A look at formation energy, volume per atom and net spin moment per atom in crystals of space group Pmn2_1

Collected below are 15 crystals of space group Pmn2_1 and their formation energy, volume per atom and net spin moment per atom, each value the result of a PBE calculation in VASP.

```
crystal,formation energy (eV/atom),volume per atom (Å³),net moment per atom (μB)
Mn2Ir2SiSn,-0.227,15.81,1.25
V3O2F4,-2.550,11.63,0.78
Co3O2F4,-1.449,10.55,0.77
MgCoO2,-1.648,12.04,0.75
MnCu2SiS4,-0.512,18.69,0.62
MnCu2GeS4,-0.406,19.39,0.62
MnFeNi2P2,-0.526,11.12,0.53
MnCoB2,-0.424,8.04,0.49
Ni3O2F4,-1.296,10.43,0.45
CuSO4,-1.006,13.17,0.15
K6NaCrAs4,-0.329,32.00,0.08
HfMn4P2,-0.713,12.24,0.00
K7VSb4,-0.352,38.84,0.00
Ca2Ni7P4,-0.760,13.46,0.00
Cs7CrAs4,-0.296,52.92,0.00
```

Cs7CrAs4 tops the list for volume per atom with 52.92 Å³, while MnCoB2 comes last with 8.04 Å³. As a rule, volume per atom and formation energy rise together in this table.

Not every pair fits. With a volume per atom of 12.04 Å³, MgCoO2 is ahead of MnCoB2 at 8.04 Å³, but its formation energy of −1.648 eV/atom is lower than the −0.424 eV/atom of MnCoB2. Although MgCoO2 and HfMn4P2 share nearly the same volume per atom (12.04 Å³ and 12.24 Å³), they differ clearly in formation energy, with −1.648 eV/atom and −0.713 eV/atom.